### Calculated mean nearest-neighbour distance, minimum direct gap and ionisation energy of films with (110) faces

Calculations with r2SCAN, carried out in the unnamed code, give the mean nearest-neighbour distance, minimum direct gap and ionisation energy of the 9 films with (110) faces listed below.

| crystal | crystal structure | film | mean nearest-neighbour distance (Å) | minimum direct gap (eV) | ionisation energy (eV) |
|---|---|---|---|---|---|
| LiF(110) | rock salt | 12.9 Å | 1.94 | 6.958 | 7.563 |
| SiO2(110) | rutile | 12.0 Å | 1.72 | 4.871 | 8.326 |
| ZnCN2(110) | I-42d | 15.5 Å | 1.40 | 3.828 | 6.298 |
| TiO2(110) | Pbcn | 3.5 Å | 1.79 | 3.702 | 7.979 |
| MgZnTe2(110) | I-42d | 20.0 Å | 2.67 | 2.565 | 5.753 |
| InAgSe2(110) | I-42d | 6.6 Å | 2.56 | 1.753 | 5.908 |
| Cu2SiS3(110) | Cmc2_1 | 10.9 Å | 2.15 | 1.693 | 5.460 |
| ZnO(110) | P4_2/mnm | 17.6 Å | 1.92 | 1.326 | 6.043 |
| SnSeS(110) | Imma | 10.6 Å | 2.57 | 0.853 | 6.051 |

On the whole, a higher ionisation energy goes with a smaller mean nearest-neighbour distance in this table. Compared with ZnCN2(110), TiO2(110) has the higher ionisation energy (7.979 eV against 6.298 eV). Even so, its mean nearest-neighbour distance is larger: 1.79 Å against 1.40 Å. Another counterexample is provided by SnSeS(110) and Cu2SiS3(110). With 6.051 eV, SnSeS(110) has a higher ionisation energy than Cu2SiS3(110), which has 5.460 eV, but the mean nearest-neighbour distance of SnSeS(110), 2.57 Å, is larger than that of Cu2SiS3(110), 2.15 Å. Close in ionisation energy (6.043 eV and 6.051 eV), the crystals ZnO(110) and SnSeS(110) are far apart in mean nearest-neighbour distance, at 1.92 Å and 2.57 Å. The 3 crystals that contain oxygen have a mean ionisation energy of 7.449 eV, the others one of 6.172 eV.